## Crystals of space group P-3m1 and their calculated Young's modulus, Poisson's ratio, longitudinal speed of sound and elastic constant C12

Calculated Young's modulus, Poisson's ratio, longitudinal speed of sound and elastic constant C12 for 16 crystals of space group P-3m1 are given in the table. The calculations used PBEsol as implemented in the unnamed plane-wave code.

```json
[
  {"crystal": "Y2Se3", "Young's modulus (GPa)": 41, "Poisson's ratio": 0.389, "longitudinal speed of sound (km/s)": 3.88, "C12 (GPa)": 55.3},
  {"crystal": "Ca2ZnO3", "Young's modulus (GPa)": 124, "Poisson's ratio": 0.345, "longitudinal speed of sound (km/s)": 6.63, "C12 (GPa)": 116.2},
  {"crystal": "CuAgSn2", "Young's modulus (GPa)": 80, "Poisson's ratio": 0.337, "longitudinal speed of sound (km/s)": 3.82, "C12 (GPa)": 73.2},
  {"crystal": "Zn2SnS3", "Young's modulus (GPa)": 90, "Poisson's ratio": 0.317, "longitudinal speed of sound (km/s)": 4.93, "C12 (GPa)": 64.0},
  {"crystal": "La2TeS2", "Young's modulus (GPa)": 65, "Poisson's ratio": 0.316, "longitudinal speed of sound (km/s)": 4.14, "C12 (GPa)": 53.2},
  {"crystal": "SiSn5", "Young's modulus (GPa)": 59, "Poisson's ratio": 0.284, "longitudinal speed of sound (km/s)": 3.77, "C12 (GPa)": 33.3},
  {"crystal": "Ti3Mo3C2N4", "Young's modulus (GPa)": 411, "Poisson's ratio": 0.280, "longitudinal speed of sound (km/s)": 8.59, "C12 (GPa)": 175.0},
  {"crystal": "SrCaO2", "Young's modulus (GPa)": 133, "Poisson's ratio": 0.276, "longitudinal speed of sound (km/s)": 6.16, "C12 (GPa)": 73.5},
  {"crystal": "Al3Co2", "Young's modulus (GPa)": 214, "Poisson's ratio": 0.262, "longitudinal speed of sound (km/s)": 7.28, "C12 (GPa)": 107.2},
  {"crystal": "K3NaS2O8", "Young's modulus (GPa)": 52, "Poisson's ratio": 0.251, "longitudinal speed of sound (km/s)": 4.78, "C12 (GPa)": 24.6},
  {"crystal": "TiNbC2", "Young's modulus (GPa)": 400, "Poisson's ratio": 0.249, "longitudinal speed of sound (km/s)": 8.80, "C12 (GPa)": 142.7},
  {"crystal": "Ba3ZrSn2O9", "Young's modulus (GPa)": 238, "Poisson's ratio": 0.246, "longitudinal speed of sound (km/s)": 6.41, "C12 (GPa)": 91.6},
  {"crystal": "ZrVN2", "Young's modulus (GPa)": 412, "Poisson's ratio": 0.243, "longitudinal speed of sound (km/s)": 8.43, "C12 (GPa)": 86.0},
  {"crystal": "Ba2SrTi3O9", "Young's modulus (GPa)": 287, "Poisson's ratio": 0.237, "longitudinal speed of sound (km/s)": 7.58, "C12 (GPa)": 105.2},
  {"crystal": "Zr2TaC2N", "Young's modulus (GPa)": 467, "Poisson's ratio": 0.223, "longitudinal speed of sound (km/s)": 7.53, "C12 (GPa)": 138.8},
  {"crystal": "Zr2NbC2N", "Young's modulus (GPa)": 457, "Poisson's ratio": 0.219, "longitudinal speed of sound (km/s)": 8.43, "C12 (GPa)": 128.9}
]
```

The Young's modulus and the Poisson's ratio broadly move in opposite directions. Crystals with a higher Young's modulus mostly have a lower Poisson's ratio. An exception is Ca2ZnO3: its Young's modulus (124 GPa) is higher than that of K3NaS2O8 (52 GPa), yet its Poisson's ratio (0.345) is higher than that of K3NaS2O8 (0.251). Ti3Mo3C2N4 and Ba3ZrSn2O9 form a further exception: Ti3Mo3C2N4 has the higher Young's modulus (411 GPa against 238 GPa), yet its Poisson's ratio of 0.280 is higher than the 0.246 of Ba3ZrSn2O9. At the upper end of the Poisson's ratio values is Y2Se3 with 0.389. At the lower end is Zr2NbC2N with 0.219. For the 4 crystals that contain zirconium, the Poisson's ratio averages 0.233. The remaining crystals average 0.295.